Computed elastic constant C12 and lattice parameter a of crystals with the fluorite structure

We ran vdW-DF-cx calculations in SIESTA on 6 crystals with the fluorite structure, and the table shows the resulting elastic constant C12 and lattice parameter a.

| crystal | C12 (GPa) | a (Å) |
|---|---|---|
| TiO2 | 85 | 4.8002 |
| ZrO2 | 110 | 5.0866 |
| SnO2 | 51 | 5.1525 |
| CoSi2 | 154 | 5.3564 |
| NiSi2 | 125 | 5.4397 |
| GeSn2 | 44 | 6.9625 |

No clear trend links the lattice parameter a to the elastic constant C12 in the data shown here. ZrO2 and SnO2 have nearly the same lattice parameter a, 5.0866 Å and 5.1525 Å, yet their elastic constant C12 differs clearly, at 110 GPa and 51 GPa.